**Calculated values of band gap, volume per atom and formation energy: crystals of space group Fmmm that contain oxygen**

The following values of band gap, volume per atom and formation energy for 7 crystals of space group Fmmm that contain oxygen are calculated, not measured. The calculations used PBEsol as implemented in VASP 6.6.1. The mean atomic mass column is derived from the formula, not from the calculations. Calculations of this kind do not show whether all of these crystals can be made, and some exist only on paper.

<table>
<tr><th>crystal</th><th>band gap (eV)</th><th>volume per atom (Å³)</th><th>mean atomic mass (u)</th><th>formation energy (eV/atom)</th></tr>
<tr><td>TiTaN2O</td><td>0.00</td><td>11.3</td><td>54.6</td><td>-1.35</td></tr>
<tr><td>TaSbN2O</td><td>0.27</td><td>12.9</td><td>69.3</td><td>-0.88</td></tr>
<tr><td>LaTaN2O</td><td>0.59</td><td>12.9</td><td>72.8</td><td>-2.08</td></tr>
<tr><td>Li2AgAuO2</td><td>1.36</td><td>13.1</td><td>58.5</td><td>-1.05</td></tr>
<tr><td>W2S3O3</td><td>0.00</td><td>18.7</td><td>64.0</td><td>-1.04</td></tr>
<tr><td>TiSiO4</td><td>3.42</td><td>21.1</td><td>23.3</td><td>-2.94</td></tr>
<tr><td>HfSiO4</td><td>4.35</td><td>23.5</td><td>45.1</td><td>-3.06</td></tr>
</table>

As a rule, though not always, a larger band gap comes with a lower formation energy. The tendency does not hold for TaSbN2O and TiTaN2O. Although TaSbN2O has a larger band gap (0.27 eV, against 0.00 eV for TiTaN2O), its formation energy of -0.88 eV/atom is higher than the -1.35 eV/atom of TiTaN2O.